**Calculated c-axis product of resistivity and mean free path, volume per atom and Drude plasma energy of crystals that contain zinc**

The c-axis product of resistivity and mean free path, volume per atom and Drude plasma energy of 14 crystals that contain zinc were calculated with the unnamed plane-wave code at the r2SCAN level and are collected in the table.

| crystal | c-axis product of resistivity and mean free path (×10⁻¹⁶ Ω m²) | volume per atom (Å³) | Drude plasma energy (eV) |
|---|---|---|---|
| Zn3Ni (P4/mmm) | 8.3 | 12.834 | 7.356 |
| SrZn3Ga (I4mm) | 13.0 | 20.074 | 5.859 |
| Zn2CuAg (P4/mmm) | 9.1 | 13.959 | 9.107 |
| BaZnSi (P6_3/mmc) | 114.8 | 26.895 | 2.067 |
| BaZn2Ni (R3m) | 22.5 | 22.494 | 4.665 |
| CaZn5 (P6/mmm) | 10.9 | 17.025 | 6.349 |
| Zn2CuPd (P4/mmm) | 8.1 | 13.227 | 8.148 |
| NaZnGe (P4/nmm) | 49.0 | 20.110 | 5.000 |
| BaZn3Ga (I4mm) | 16.6 | 21.906 | 4.874 |
| LaZnAl (P-6m2) | 10.3 | 23.991 | 3.701 |
| Na2Zn (I4/mcm) | 9.6 | 26.134 | 5.017 |
| Y3Mg2Zn (P-3m1) | 13.7 | 25.881 | 3.579 |
| Zr2TiZn (P4/mmm) | 12.7 | 19.528 | 4.152 |
| LiZnGe (P6_3mc) | 6.3 | 16.234 | 6.711 |

Of these crystals, BaZnSi has the largest c-axis product of resistivity and mean free path, at 114.8 ×10⁻¹⁶ Ω m², whilst LiZnGe has the smallest c-axis product of resistivity and mean free path, at 6.3 ×10⁻¹⁶ Ω m². On the whole, the c-axis product of resistivity and mean free path is smaller where the Drude plasma energy is higher.

Not every pair fits. NaZnGe has a Drude plasma energy of 5.000 eV and LaZnAl one of 3.701 eV, yet the c-axis product of resistivity and mean free path of NaZnGe (49.0 ×10⁻¹⁶ Ω m²) is larger than that of LaZnAl (10.3 ×10⁻¹⁶ Ω m²). Zn2CuAg and LiZnGe go against the tendency too. Although the Drude plasma energy of Zn2CuAg (9.107 eV) is higher than that of LiZnGe (6.711 eV), the c-axis product of resistivity and mean free path of Zn2CuAg (9.1 ×10⁻¹⁶ Ω m²) is larger than that of LiZnGe (6.3 ×10⁻¹⁶ Ω m²).